Calculated maximum atomic spin moment and mean nearest-neighbour distance of crystals of space group I4_1/amd

Calculations with PBE in the unnamed plane-wave code gave maximum atomic spin moment and mean nearest-neighbour distance for 15 crystals of space group I4_1/amd. The results are listed below.

```
crystal   max. spin moment of an atom (μB)  mean nearest-neighbour distance (Å)
MnPbSe2                                4.3                               2.8301
PrMg2                                  2.4                               3.2611
CaFe2Se4                               1.5                               2.5219
VO2                                    0.9                               1.9226
GdVO4                                  6.8                               1.8279
Cr2AlO4                                2.7                               1.8805
CaMnSe2                                4.3                               2.7955
DyAgO2                                 4.8                               2.3342
CaFe2S4                                1.3                               2.3792
CaFe2Te4                               1.9                               2.7302
Mn2AlO4                                3.6                               1.8661
NaGdO2                                 6.8                               2.3422
CsNdO2                                 2.9                               2.3494
NdAgO2                                 2.8                               2.3806
MnCdSe2                                4.3                               2.7506
```

- In the series CaFe2S4 1.3 μB, CaFe2Se4 1.5 μB, CaFe2Te4 1.9 μB, one element changes down its group. The maximum atomic spin moment rises at every step.
- The maximum atomic spin moment and the mean nearest-neighbour distance show no clear relation in this table.
- Split the table by whether the crystals contain iron. The 3 that do have a mean maximum atomic spin moment of 1.6 μB. The others have a mean of 3.9 μB.